The volume per atom, density of states near the Fermi level and density of crystals that contain bromine from calculation

Each of the 7 crystals that contain bromine in the table has been treated with PBE in CP2K 2026.2, and the volume per atom, density of states near the Fermi level and density given there are the results of these calculations.

| crystal | structure | volume per atom (Å³) | DOS within 0.2 eV of the Fermi level (states/eV per atom) | density (g/cm³) |
|---|---|---|---|---|
| CdIBr | P4/nmm | 33.2 | 0.14 | 5.3 |
| V2PtP2Br2 | C2/m | 19.1 | 0.54 | 6.4 |
| Rb2CdSnBr6 | P4/mmm | 37.9 | 0.01 | 3.9 |
| Cs2AlCuBr6 | P4/mmm | 32.2 | 0.12 | 4.3 |
| Hg2BiBr | R3m | 40.3 | 0.19 | 7.1 |
| Sc2PBr2Cl | Pmmm | 24.7 | 0.35 | 3.5 |
| Sc2PBr | P4/mmm | 18.9 | 1.20 | 4.4 |

Broadly speaking, density of states near the Fermi level and volume per atom move in opposite directions: the crystals whose density of states near the Fermi level is higher mostly show a smaller volume per atom. The tendency is not without exceptions. Thus Hg2BiBr has a higher density of states near the Fermi level than Cs2AlCuBr6 (0.19 states/eV per atom against 0.12 states/eV per atom), yet its volume per atom is larger: 40.3 Å³ compared with 32.2 Å³. Averaged over the 3 crystals that contain phosphorus, the density of states near the Fermi level is 0.70 states/eV per atom, whereas the others average 0.12 states/eV per atom. The highest density of states near the Fermi level in the table, 1.20 states/eV per atom, belongs to Sc2PBr, whereas Rb2CdSnBr6 has the lowest, 0.01 states/eV per atom.

Slightly too large volumes, and therefore slightly too low densities, are usual for PBE.